Table of outward shift of the neighbours and maximum shift of a host atom for point defects in crystals that contain phosphorus

This table holds outward shift of the neighbours and maximum shift of a host atom for 8 point defects in crystals that contain phosphorus. The values come from SevenNet-l3i5 calculations run in SevenNet 0.13.0.

| crystal | crystal structure | defect | mean outward shift of neighbours (Å) | max. shift of a host atom (Å) |
|---|---|---|---|---|
| TaNbP2O10 | P4mm | Ta-on-P antisite, cell of 28 atoms | 0.3 | 0.354 |
| ZnSnP2 | P-4m2 | Zn-on-Sn antisite, cell of 32 atoms | −0.1 | 0.125 |
| K4CdP2 | R-3m | K vacancy (9-fold site), cell of 27 atoms | −0.1 | 0.483 |
| YZn3P3 | P6_3/mmc | Zn vacancy (4-fold site), cell of 41 atoms | 0.0 | 0.497 |
| Ga2AsP | R3m | Ga-on-P antisite, cell of 28 atoms | 0.0 | 0.048 |
| Al5GaAs5P | P3m1 | Al vacancy (site 5 of 5), cell of 35 atoms | 0.1 | 1.505 |
| Sc3Al3Ga2P8 | Cmm2 | Ga-on-P antisite (next to 2 Al, 1 Ga and 1 Sc), cell of 32 atoms | 0.1 | 0.410 |
| Al4AsP3 | R3m | Al-on-P antisite (site 2 of 3), cell of 32 atoms | 0.2 | 0.203 |

We see no clear relation between the outward shift of the neighbours and the maximum shift of a host atom here.